The table lists the c-axis lattice thermal conductivity at 300 K, elastic constant C11, longitudinal speed of sound and elastic constant C44 of 6 crystals that contain nitrogen, calculated with PET-OMat-S in UPET.

| crystal | structure | c-axis lattice thermal conductivity at 300 K (W/(m K)) | C11 (GPa) | longitudinal speed of sound (km/s) | C44 (GPa) |
|---|---|---|---|---|---|
| ScInN2 | I-42d | 34.61 | 162.44 | 6.056 | 65 |
| Al2InP2N | I-4m2 | 6.95 | 164.29 | 6.345 | 52 |
| YGaN2 | P-4m2 | 13.73 | 211.38 | 5.652 | 25 |
| ScAlGa2N4 | P-42m | 49.30 | 228.00 | 7.581 | 100 |
| Ga6AsN5 | P31m | 41.76 | 255.99 | 6.518 | 73 |
| AlGa2BN4 | P-42m | 58.21 | 348.55 | 8.965 | 180 |

Crystals with a higher longitudinal speed of sound mostly have a higher elastic constant C44 as well. Compare Al2InP2N with ScInN2: Al2InP2N has the higher longitudinal speed of sound (6.345 km/s versus 6.056 km/s) but the lower elastic constant C44 (52 GPa versus 65 GPa). Of all entries, AlGa2BN4 reaches the highest longitudinal speed of sound (8.965 km/s), while YGaN2 stays at the lowest (5.652 km/s). We split the table: the 3 crystals that contain aluminium average 7.630 km/s in longitudinal speed of sound, the others 6.075 km/s.